The table below lists the gap between filled and empty levels and maximum atomic spin moment of 9 point defects in crystals that contain magnesium, which I calculated with HSE06 in VASP. The geometries come from an earlier relaxation with PBE.

```
crystal,crystal structure,defect,gap between filled and empty levels (eV),max. spin moment of an atom (μB)
MgTe,wurtzite,"Mg vacancy, cell of 35 atoms",0.1,0.3
MgZnO2,R-3m,"N-doped, cell of 28 atoms",1.4,0.5
LiMgH3,R3c,"Li-on-Mg antisite, cell of 70 atoms",0.2,0.1
Mg4GeSnO8,P3m1,"Ag-doped, cell of 28 atoms",0.0,0.5
CaMgAsBr,Pmm2,"As vacancy, cell of 31 atoms",0.8,0.1
Mg2TeSe,P-4m2,"Br-doped, cell of 32 atoms",0.0,0.0
MgZn3O4,P3m1,"Fe-doped, cell of 32 atoms",0.0,3.6
Mg2GeSnO6,R3,"Sb-doped, cell of 40 atoms",0.6,0.2
Mg3Al2N4,C2/c,8.33% Na,0.0,0.1
```

I see no clear relation between maximum atomic spin moment and gap between filled and empty levels in this table.